## Longitudinal speed of sound, Debye temperature, minimum optical phonon frequency and Young's modulus of crystals that contain scandium

This table covers 19 crystals that contain scandium. Its columns give the longitudinal speed of sound, Debye temperature, minimum optical phonon frequency and Young's modulus, computed with SevenNet-0+D3(BJ) using SevenNet.

```
crystal,structure,longitudinal speed of sound (km/s),elastic Debye temperature (K),min. optical phonon at Γ (cm⁻¹),Young's modulus (GPa)
SrLi3ScTe4,P-43m,3.15,138.42,33,18.0
LaScSb2O6,R3m,3.99,211.19,-64,36.5
ScGa2InO6,Cm,5.52,371.06,72,95.3
ScInO3,R3m,6.63,450.00,106,143.4
La2ScAlO6,C2/m,6.33,459.82,63,163.3
KScSn2O6,Amm2,6.16,462.44,38,146.2
Y2ScInN4,R3m,6.59,504.29,90,205.8
Y6ScInN8,R-3m,6.69,512.05,50,212.0
ScTaO4,P2_1,6.37,520.13,106,228.5
YScGaN3,P3m1,7.27,525.66,89,198.2
ScGa6InN8,R-3m,6.71,532.42,42,222.7
Sc2TiSiO7,Cm,7.72,572.67,126,141.4
ScAlInN3,P3m1,7.18,574.30,130,222.6
MgSc4ZnO8,F-43m,7.62,576.70,116,162.3
Sc2InN3,Immm,7.43,604.55,155,255.6
YScAlN3,P3m1,8.37,651.31,151,250.5
YSc4GaN6,Cm,8.31,666.13,87,268.0
YSc4AlN6,Cm,8.79,721.07,132,282.5
Sc4AlN5,R-3m,9.51,784.09,117,301.4
```

Sc4AlN5 has the highest Young's modulus here, 301.4 GPa. SrLi3ScTe4 has the lowest, 18.0 GPa. Now compare the Debye temperature with the Young's modulus. Crystals whose Debye temperature is higher mostly have a higher Young's modulus too. This is a tendency, not a strict rule. Sc2TiSiO7 and Y2ScInN4 break the pattern. The Debye temperature of Sc2TiSiO7 is higher: 572.67 K against 504.29 K. But its Young's modulus is lower: 141.4 GPa against 205.8 GPa. The table lists the phonon frequencies. Any negative value in it is really an imaginary frequency. Where one shows up, the structure is not stable in this form.